Crystals that contain zinc: volume per atom and shear modulus

The table lists volume per atom and shear modulus for 14 crystals that contain zinc. All values were calculated with PET-OMAD-S in UPET.

| crystal | volume per atom (Å³) | shear modulus (GPa) |
|---|---|---|
| HfZnN2 (I4_1/amd) | 11.0 | 102.6 |
| Ca2ZnWO6 (P2_1/c) | 11.6 | 61.3 |
| Zn3In2Si3N8 (Pm) | 11.6 | 81.4 |
| Zn5Ga3 (R-3m) | 15.6 | 19.0 |
| NaZn2 (cubic Laves) | 17.8 | 22.4 |
| Zn7Te6Se (R-3m) | 22.0 | 24.9 |
| Y3Zn2Ag (P-3m1) | 22.3 | 27.5 |
| ZnHgSiSe2S2 (C2) | 22.6 | 20.7 |
| Zn8Hg2Te4SeS5 (R3m) | 23.9 | 22.0 |
| Zn4Te2SeS (Amm2) | 24.2 | 26.5 |
| ZnHgSnSeS3 (P1) | 24.5 | 17.3 |
| Zn3Hg3TeSe2S3 (P31m) | 24.6 | 19.2 |
| Li2Zn3Te4 (P-43m) | 26.0 | 15.8 |
| MgZnHgTe3 (Imm2) | 31.9 | 13.8 |

As a rule, where the shear modulus is higher, the volume per atom is smaller. Zn4Te2SeS and Zn5Ga3 go against this. Zn4Te2SeS has the higher shear modulus (26.5 GPa against 19.0 GPa), yet its volume per atom is larger: 24.2 Å³ against 15.6 Å³. Mean volume per atom: 25.4 Å³ for the 6 crystals that contain tellurium, 17.1 Å³ for the others. 31.9 Å³ for MgZnHgTe3 is the largest volume per atom listed. The smallest is 11.0 Å³, for HfZnN2. Zn5Ga3 and Zn3Hg3TeSe2S3 have nearly the same shear modulus, 19.0 GPa and 19.2 GPa. Their volume per atom differs clearly: 15.6 Å³ against 24.6 Å³.

Calculations of this kind do not show whether all these crystals can be made. Some exist only on paper.